The mean nearest-neighbour distance and transverse speed of sound of crystals that contain gallium

Here are the mean nearest-neighbour distance and transverse speed of sound I calculated for 7 crystals that contain gallium, using PBEsol as implemented in VASP.

| crystal | structure | mean nearest-neighbour distance (Å) | transverse speed of sound (km/s) |
|---|---|---|---|
| AlGaSbAs | R3m | 2.5077 | 2.634 |
| GaIn4As5 | R3m | 2.5791 | 2.247 |
| ScTaAlGa | Pmm2 | 2.8010 | 2.908 |
| LiGaSe2 | I-42d | 2.4409 | 2.005 |
| CaGaSiH | P3m1 | 2.0658 | 3.602 |
| AlGaB2N4 | R3m | 1.6578 | 5.611 |
| Ga2InAsP2 | Imm2 | 2.4027 | 2.918 |

ScTaAlGa comes out with the largest mean nearest-neighbour distance in the table (2.8010 Å), and AlGaB2N4 with the smallest mean nearest-neighbour distance (1.6578 Å). The mean nearest-neighbour distance and the transverse speed of sound broadly run against each other here, so that a larger mean nearest-neighbour distance usually comes with a lower transverse speed of sound. Not every pair fits, though. ScTaAlGa has a mean nearest-neighbour distance of 2.8010 Å and LiGaSe2 one of 2.4409 Å, so ScTaAlGa is the one with the larger mean nearest-neighbour distance, and still its transverse speed of sound of 2.908 km/s is higher than the 2.005 km/s of LiGaSe2.